Computed band gap and volume per atom of crystals of two elements

Here we list band gap and volume per atom for 7 crystals of two elements. The calculations used PBEsol+U and were run in SIESTA. The mean atomic mass is given by the formula of each crystal. It is not a result of the calculations.

```
crystal	structure	mean atomic mass (u)	band gap (eV)	volume per atom (Å³)
CdO	rock salt	64.20	0.00	13.002
GeO2	rutile	34.88	0.93	9.677
MnO	R-3m	35.47	1.70	10.995
NiF2	rutile	32.23	4.68	11.145
SiO2	rutile	20.03	5.14	7.898
TiO2	P6_3/mmc	26.62	3.65	24.848
SnO2	rutile	50.24	0.32	12.569
```

Sorting by mean atomic mass roughly reverses the order by band gap. Crystals with a higher mean atomic mass mostly have a smaller band gap. One exception is MnO. It has a higher mean atomic mass than GeO2 (35.47 u against 34.88 u), but its band gap is larger (1.70 eV against 0.93 eV). Among these crystals, the band gap of SiO2 is largest, at 5.14 eV. The band gap of CdO is smallest, at 0.00 eV. The band gap decreases step by step down the group: SiO2 5.14 eV, GeO2 0.93 eV, SnO2 0.32 eV.